Formation energy, volume per atom and density for a set of crystals that contain gallium

For 14 crystals that contain gallium, the table gives formation energy, volume per atom and density as calculated with PBE in Quantum ESPRESSO.

```
crystal             formation energy (eV/atom)  volume per atom (Å³)  density (g/cm³)
LaLuGa2O6 (P4/mmm)                       -2.44                11.459            7.960
GaAlP2 (P3m1)                            -0.53                20.830            3.162
AlGa3InSb5 (R3m)                         -0.14                31.217            5.105
AlGaInN3 (Cc)                            -0.58                12.613            5.563
GaIn5P6 (Pm)                             -0.26                25.405            4.519
Ta3Ga (Cmmm)                             -0.08                17.554           14.486
AlGaIn4N6 (Cm)                           -0.21                14.221            6.228
GaIn3O6 (R32)                            -1.58                12.371            6.848
GaMo6P (Pm-3)                            -0.19                14.802            9.485
Ga4SbAs2N (Pm)                           -0.11                21.574            5.431
Al3Ga2AsP4 (R3m)                         -0.53                21.380            3.256
GaGeSbTe4 (I-4m2)                        -0.02                30.695            5.986
Al2GaB2N5 (R3m)                          -0.77                 9.010            3.969
AlGa5In2N8 (P3m1)                        -0.38                12.652            5.884
```

The formation energy ranges from -2.44 eV/atom for LaLuGa2O6 to -0.02 eV/atom for GaGeSbTe4. Volume per atom and formation energy tend to rise together, with a larger volume per atom mostly paired with a higher formation energy. Exceptions exist. For GaIn5P6, the volume per atom is 25.405 Å³ and the formation energy -0.26 eV/atom, for Ta3Ga they are 17.554 Å³ and -0.08 eV/atom, so the volume per atom of GaIn5P6 is larger while its formation energy is lower. Volumes from PBE tend to be slightly too large, which makes densities slightly too low.